Results for crystals that contain sulfur: mean nearest-neighbour distance and effective electron mass

Below are the mean nearest-neighbour distance and effective electron mass of 12 crystals that contain sulfur. All values were calculated at the r2SCAN level with VASP.

| crystal | mean nearest-neighbour distance (Å) | electron mass (mₑ) |
|---|---|---|
| NaCuH2S2 (Pccm) | 1.76 | 0.421 |
| Na3Al2AgB2S8 (C2) | 2.17 | 0.332 |
| GaAsS4 (I-4) | 2.20 | 0.848 |
| SrMoS4 (I4_1/a) | 2.34 | 0.913 |
| Zn2CdS3 (Cmc2_1) | 2.37 | 0.185 |
| ZnCdSeS (Pm) | 2.43 | 0.140 |
| Zn2Hg2SnS5 (Imm2) | 2.43 | 0.392 |
| Zn2HgSe2S (Imm2) | 2.44 | 0.093 |
| MgSc4ZnS8 (F-43m) | 2.45 | 0.396 |
| GeSnSeS3 (Ima2) | 2.48 | 0.405 |
| LiSbS3 (R3c) | 2.48 | 0.663 |
| ScAgTeS (I2_12_12_1) | 2.57 | 0.739 |

I see no clear relation between the mean nearest-neighbour distance and the effective electron mass in this table. Na3Al2AgB2S8 and GaAsS4 have nearly the same mean nearest-neighbour distance (2.17 Å and 2.20 Å), but clearly different effective electron masses (0.332 mₑ and 0.848 mₑ). A mean effective electron mass of 0.241 mₑ is found for the 5 crystals that contain zinc, compared with 0.617 mₑ for the remainder.